Calculated values of the densities of states near the Fermi level for 7 crystals that contain niobium are collected in the table. The calculations used vdW-DF-cx in SIESTA. The crystal structures were relaxed beforehand with rev-vdW-DF2, a different method from the one used for these values. The mean atomic mass is not a result of the calculations. It follows directly from the formula.

```
crystal     structure  DOS within 0.2 eV of the Fermi level (states/eV per atom)  mean atomic mass (u)
NbSnSe2S2        P3m1                                                      0.418                    72
NbS2              R3m                                                      0.668                    52
NbWSe4          P-6m2                                                      0.468                    99
NbWS4           P-6m2                                                      0.432                    67
NbMoTe2Se2       P3m1                                                      0.572                   100
NbMoTe4         P-6m2                                                      0.563                   117
NbWTe4          P-6m2                                                      0.567                   131
```

No clear connection between density of states near the Fermi level and mean atomic mass appears among the crystals listed. For NbWS4 0.432 states/eV per atom, NbWSe4 0.468 states/eV per atom, NbWTe4 0.567 states/eV per atom, where a single element moves down its group, the density of states near the Fermi level rises every time. NbS2 has the highest density of states near the Fermi level in the table, 0.668 states/eV per atom, and NbSnSe2S2 the lowest, 0.418 states/eV per atom.